# Table of crystals of four elements with density and formation energy

Below are 16 crystals of four elements. The columns give their density and formation energy. These values come from LDA calculations in Quantum ESPRESSO. The mean atomic mass is not a calculated result. It follows from the formula.

```
crystal,structure,density (g/cm³),formation energy (eV/atom),mean atomic mass (u)
ZrHfTa2W2,Pmma,15.13,-0.073,166.55
TaCrWC,P3m1,14.19,0.055,107.20
Os2P2NCl,Pc,10.10,-0.114,81.98
WMoSiC,Pmm2,10.63,-0.018,79.97
Al3Ga3Sb5P,P3m1,4.85,-0.163,77.49
Hf3Nb3CrN7,Cm,10.89,-1.649,68.87
HfTa2NbO8,Cmm2,9.14,-3.189,63.44
CrWMo6N8,Pm,10.16,-0.814,57.72
CoPtRu2Si8,P2/m,6.63,-0.446,56.74
RbGaCuP2,P-4m2,4.07,-0.199,56.14
SiGePb2O8,Pm,8.15,-1.721,53.59
La2MnFeO6,Fm-3m,7.46,-2.867,48.46
CaHfO2F2,R3m,6.88,-3.906,48.09
CoNiRu2Si8,P2/m,5.59,-0.437,45.37
SrSc2TiO6,R3,4.53,-3.651,32.14
Zn2AsHO5,P-1,4.81,-1.553,31.85
```

The density ranges from 4.07 g/cm³ to 15.13 g/cm³. The low end is RbGaCuP2. The high end is ZrHfTa2W2. Crystals with a higher density mostly have a higher mean atomic mass as well. This is a tendency, not a strict rule. An exception: SiGePb2O8 has a density of 8.15 g/cm³, above the 4.85 g/cm³ of Al3Ga3Sb5P. Its mean atomic mass, 53.59 u, is lower than the 77.49 u of Al3Ga3Sb5P. Compare Al3Ga3Sb5P with SiGePb2O8. Each atom of Al3Ga3Sb5P occupies 26.55 Å³. Each atom of SiGePb2O8 occupies 10.92 Å³. This difference more than makes up for the heavier atoms of Al3Ga3Sb5P. It is the reason Al3Ga3Sb5P is less dense. Among the crystals here, 4 contain tungsten. For these, the density averages 12.53 g/cm³. For all others it averages 6.92 g/cm³.

With LDA, calculated volumes are usually slightly too small. This makes the densities slightly too high.